### Calculated change in volume per atom and substitution energy of point defects in crystals that contain selenium

In the following table, 13 point defects in crystals that contain selenium are compared by their change in volume per atom and substitution energy, each value calculated with rVV10 in the unnamed code.

| crystal | crystal structure | defect | change in volume (%) | substitution energy (eV) |
|---|---|---|---|---|
| Pt5Se8S2 | Cm | Bi-doped, cell of 30 atoms | 3.2 | 1.0 |
| TaSn2Se4S2 | P3m1 | N-doped, cell of 36 atoms | -0.5 | 0.7 |
| TaSe2 | R3m | P-doped, cell of 24 atoms | -0.6 | 0.7 |
| GeSb2Te3Se | R3m | As-doped, −1.5% biaxial strain in the (0001) plane, cell of 28 atoms | -0.4 | 0.4 |
| Bi4Se3 | R-3m | Te-doped, cell of 28 atoms | 1.3 | 0.3 |
| SnSb2Te2Se2 | R3m | In-doped, cell of 28 atoms | -0.9 | 0.2 |
| SbAsSe3 | Pnma | Sn-doped, cell of 40 atoms | -0.5 | 0.1 |
| Bi3Se4 | R-3m | S-doped, cell of 28 atoms | -0.7 | -0.2 |
| WMo3Te6Se2 | P3m1 | V-doped, cell of 36 atoms | -0.4 | -0.2 |
| Sb2Te2Se | R-3m | Bi-doped, cell of 35 atoms | 0.5 | -0.3 |
| Sc2GeTe2Se2 | R3m | Cl-doped, cell of 28 atoms | -0.7 | -0.7 |
| HgSnTeSe | Pm | In-doped, −1.6% biaxial strain in the (100) plane, cell of 32 atoms | 0.0 | -0.7 |
| W2TeSe3 | Imm2 | Ta-doped, cell of 24 atoms | 0.5 | -0.9 |

Among these crystals, the highest substitution energy belongs to Bi-doped Pt5Se8S2 (1.0 eV) and the lowest substitution energy to Ta-doped W2TeSe3 (-0.9 eV). As far as this table shows, the substitution energy cannot be told from the change in volume per atom. The 7 crystals that contain tellurium have a mean substitution energy of -0.3 eV, the others one of 0.4 eV. Here the defects carry no charge, and their energies are taken with the pure elements as the source and sink of atoms.